## Crystals of space group P6_3/mmc, with calculated band gaps

The table below gives band gaps for 8 crystals of space group P6_3/mmc, calculated with PBEsol using VASP 6.6.1. The column with the mean atomic mass was not calculated. It is simply worked out from the chemical formula.

| crystal | band gap (eV) | mean atomic mass (u) |
|---|---|---|
| Sb | 0.0 | 121.76 |
| Sn | 0.0 | 118.71 |
| As | 0.0 | 74.92 |
| V | 0.0 | 50.94 |
| KI | 3.8 | 83.00 |
| KBr | 4.2 | 59.50 |
| KCl | 4.8 | 37.27 |
| KF | 5.4 | 29.05 |

Down one group of the periodic table, with everything else unchanged, the band gap falls step by step: KF 5.4 eV, KCl 4.8 eV, KBr 4.2 eV, KI 3.8 eV. As a rule, the band gap is smaller where the mean atomic mass is higher. This is a tendency, not a strict law. KI and V are an example where the tendency fails: the mean atomic mass of KI is higher (83.00 u against 50.94 u), and still its band gap, 3.8 eV, is larger than the 0.0 eV found for V. On average, the band gap is 4.5 eV for the 4 crystals that contain potassium, and 0.0 eV for the rest.